# Surface energy, ionisation energy and band gap of films that contain hydrogen, calculated values

Using r2SCAN in VASP, we calculated the surface energy, ionisation energy and band gap of 11 films that contain hydrogen, which the table below summarizes.

| crystal | crystal structure | film | surface energy (J/m²) | ionisation energy (eV) | band gap (eV) |
|---|---|---|---|---|---|
| LaHS(100) | P4/nmm | 8.1 Å | 0.99 | 4.34 | 1.7 |
| SrGaSiH(11-20) | P3m1 | 8.4 Å | 0.90 | 4.01 | 0.7 |
| Li4HN(001) | I4_1/a | 4.9 Å | 0.86 | 2.55 | 1.3 |
| SrCaOsH6(110) | F-43m | 7.8 Å | 0.83 | 4.09 | 2.1 |
| Li4PH(001) | I4_1/a | 12.1 Å | 0.73 | 3.48 | 1.7 |
| YH2Cl(11-20) | P6/mmm | 7.6 Å | 0.54 | 5.47 | 2.3 |
| NaH(110) | rock salt | 11.9 Å | 0.53 | 4.31 | 3.4 |
| BaH2(100) | Pnma | 16.6 Å | 0.43 | 4.96 | 3.2 |
| KHF2(100) | I4/mcm | 5.6 Å | 0.28 | 8.89 | 7.9 |
| K2HBrO(100) | P2_1/m | 6.3 Å | 0.22 | 4.70 | 4.0 |
| KH2N(100) | P4_2/ncm | 5.0 Å | 0.13 | 3.60 | 2.6 |

The band gap spans from 0.7 eV for SrGaSiH(11-20) to 7.9 eV for KHF2(100). The band gap mostly decreases as the surface energy increases. Compared with KH2N(100), NaH(110) has a higher surface energy (0.53 J/m² against 0.13 J/m²) but a larger band gap (3.4 eV against 2.6 eV), contrary to the trend.